**Lattice parameter c, density, band gap and mean nearest-neighbour distance for a set of crystals of space group P2**

For 6 crystals of space group P2, the lattice parameter c, density, band gap and mean nearest-neighbour distance were calculated with r2SCAN+D3(BJ), using VASP, and the results are collected in the following table.

| crystal | c (Å) | density (g/cm³) | band gap (eV) | mean nearest-neighbour distance (Å) |
|---|---|---|---|---|
| ZrTiCl8 | 6.19 | 2.7 | 2.7 | 2.32 |
| HfSnCl8 | 6.29 | 3.6 | 2.9 | 2.38 |
| ZrHfCl8 | 6.30 | 3.4 | 4.0 | 2.38 |
| ZrHf2TiSe8 | 6.42 | 6.4 | 0.4 | 2.61 |
| ZrHfBr8 | 6.69 | 4.7 | 3.2 | 2.54 |
| Hg4TeSO8 | 8.53 | 7.2 | 1.5 | 1.82 |

The largest lattice parameter c in the table is found for Hg4TeSO8, at 8.53 Å, and the smallest lattice parameter c for ZrTiCl8, at 6.19 Å. The density and the lattice parameter c are seen to rise together in most cases, so that crystals with a higher density tend to show a larger lattice parameter c. If HfSnCl8 is compared with ZrHfCl8, the tendency is seen to be reversed. The density of HfSnCl8 (3.6 g/cm³) is higher than that of ZrHfCl8 (3.4 g/cm³), whereas its lattice parameter c (6.29 Å) is smaller than that of ZrHfCl8 (6.30 Å).